## Table of substitution energy, distance to the site's neighbours and change in volume per atom for antimony-doped crystals that contain tellurium

Calculations with MACE-MPA-0 in MACE were carried out for 10 antimony-doped crystals that contain tellurium, and the resulting substitution energy, distance to the site's neighbours and change in volume per atom are tabulated below.

\begin{tabular}{lrrrrr}
\hline
crystal & crystal structure & defect & substitution energy (eV) & mean distance to neighbours (Å) & change in volume (\%) \\
\hline
PbTe & rock salt & Sb-doped, cell of 32 atoms & 1.27 & 3.2052 & -0.5 \\
MgCdTe2 & R3m & Sb-doped, −2\% biaxial strain in the (0001) plane, cell of 28 atoms & 2.85 & 3.0290 & 1.9 \\
Cd5Hg2Te6Se & Imm2 & Sb-doped, cell of 28 atoms & 1.02 & 2.8130 & -0.2 \\
CdTe & zinc blende & Sb-doped, cell of 32 atoms & 1.04 & 2.7986 & 0.0 \\
ZnHg2Te3 & Cm & Sb-doped, cell of 24 atoms & 0.78 & 2.7586 & -0.3 \\
MgZnCd2Te4 & Amm2 & Sb-doped, cell of 32 atoms & 1.22 & 2.7563 & 0.3 \\
Mg4TeSe3 & P-43m & Sb-doped, cell of 32 atoms & 2.46 & 2.7271 & 2.4 \\
SrGa2Te2Se2 & Cccm & Sb-doped, cell of 28 atoms & 1.89 & 2.6823 & 1.2 \\
Zn5TeSe2S2 & Imm2 & Sb-doped, cell of 30 atoms & 2.15 & 2.5769 & 1.7 \\
BeTe & zinc blende & Sb-doped, cell of 32 atoms & 1.63 & 2.4445 & 0.1 \\
\hline
\end{tabular}

- The substitution energy mostly increases along with the change in volume per atom.
- An exception is Sb-doped Cd5Hg2Te6Se: its change in volume per atom is larger than that of Sb-doped PbTe (−0.2 % against −0.5 %), yet its substitution energy is lower (1.02 eV against 1.27 eV).
- The substitution energy ranges from 0.78 eV for Sb-doped ZnHg2Te3 to 2.85 eV for Sb-doped MgCdTe2.

Defect energies are given for neutral defects, with atoms exchanged with the pure elements.